## Crystals that contain germanium: bulk modulus and mean nearest-neighbour distance

Below are the bulk modulus and mean nearest-neighbour distance of 9 crystals that contain germanium. None of these values is measured: each was calculated with GFN1-xTB, using tblite 0.8.0.

```
crystal     structure  bulk modulus (GPa)  mean nearest-neighbour distance (Å)
Ge3Sn            Fmm2                64.6                                2.497
Si4Ge6SnPb         C2                69.0                                2.496
Si4GeSn3         Fmm2                74.0                                2.481
Si4Ge5Sn          R3m                71.7                                2.467
Si4Ge3Sn         Fmm2                79.1                                2.454
Si5Ge2Sn         Amm2                78.2                                2.446
TaSi3Ge3C          Cm                83.7                                2.137
Ge5C3           P-43m               120.6                                2.127
Si7GeSnC7        P3m1               172.5                                1.969
```

The bulk modulus ranges from 64.6 GPa for Ge3Sn to 172.5 GPa for Si7GeSnC7. Crystals with a higher bulk modulus tend to have a smaller mean nearest-neighbour distance, although the trend is not perfect. The trend does not hold everywhere. Compare Si4GeSn3 and Si4Ge5Sn, with a bulk modulus of 74.0 GPa and 71.7 GPa respectively. Although Si4GeSn3 has the higher bulk modulus, its mean nearest-neighbour distance of 2.481 Å is larger than the 2.467 Å found for Si4Ge5Sn. Averaged over the 3 crystals that contain carbon, the bulk modulus is 125.6 GPa. The remaining crystals average 72.8 GPa.

These results do not show whether each crystal can be made, and a number of them are purely hypothetical.